For 9 crystals that contain lead, we calculated the density, mean nearest-neighbour distance and minimum direct gap. The calculations used optB88-vdW and were carried out in SIESTA 5.4.2. The mean atomic mass needs no simulation. Each formula determines it.

\begin{tabular}{lrrrrr}
\hline
crystal & structure & density (g/cm³) & mean atomic mass (u) & mean nearest-neighbour distance (Å) & minimum direct gap (eV) \\
\hline
SnPb3I8 & P3m1 & 5.71 & 146.29 & 3.27 & 2.06 \\
PbO & Pbcm & 9.24 & 111.60 & 2.31 & 1.96 \\
Ba2HfPbO6 & I4/m & 8.04 & 75.63 & 2.25 & 1.54 \\
SrHf2PbO6 & P4/mmm & 8.70 & 74.78 & 2.24 & 3.13 \\
BaPbF6 & R-3m & 6.03 & 57.31 & 2.20 & 2.28 \\
ZrHfPb2O6 & Pmm2 & 8.84 & 78.01 & 2.16 & 2.41 \\
Ti2SnPb3O9 & P4/mmm & 8.28 & 65.34 & 2.15 & 1.85 \\
PbTiO3 & cubic perovskite & 8.10 & 60.61 & 2.14 & 1.71 \\
SiPbC2 & R3m & 7.31 & 64.83 & 2.00 & 0.71 \\
\hline
\end{tabular}

As a rule, the mean nearest-neighbour distance is larger where the mean atomic mass is higher. The tendency does not hold for ZrHfPb2O6 and SrHf2PbO6. Of the two, ZrHfPb2O6 has the higher mean atomic mass, at 78.01 u compared with 74.78 u. But its mean nearest-neighbour distance of 2.16 Å is smaller than the 2.24 Å of SrHf2PbO6.